### Calculated band gap and formation energy for crystals that contain lithium

Using VASP with PBE, we computed the band gap and formation energy of 11 crystals that contain lithium. The table gives the values.

```
crystal             band gap (eV)  formation energy (eV/atom)
LiBe2GePb (P4/nmm)            0.0                      0.2003
LiMg2 (R32)                   0.0                     -0.0305
Li2SeO (P-6m2)                0.0                     -0.9448
Cs2LiSbI4Br2 (Pm)             0.5                     -1.1880
Li2Pd3SN8 (R-3m)              0.0                      0.8157
Li7MnAs4 (P-42m)              0.0                     -0.4954
Li2BiSbO6 (P4/m)              0.0                     -1.2697
LiAlSi2O6 (C2/c)              5.4                     -2.7891
Li2Sc2Sn (P4/mbm)             0.0                     -0.1897
LiGaO2 (Cmmm)                 2.7                     -1.9905
LiAg3O2 (R-3m)                0.9                     -0.5547
```

Of the crystals in the table, Li2Pd3SN8 had the highest formation energy (0.8157 eV/atom) and LiAlSi2O6 the lowest formation energy (-2.7891 eV/atom). The formation energy and the band gap mostly moved in opposite directions: where the formation energy was higher, the band gap was usually smaller. The trend did not hold for LiAg3O2 and Li2BiSbO6: LiAg3O2 had the higher formation energy (-0.5547 eV/atom, against -1.2697 eV/atom for Li2BiSbO6), but its band gap, 0.9 eV, was larger than that of Li2BiSbO6, 0.0 eV. For the 5 crystals that contain oxygen, the mean formation energy came to -1.5098 eV/atom, compared with -0.1479 eV/atom for the others.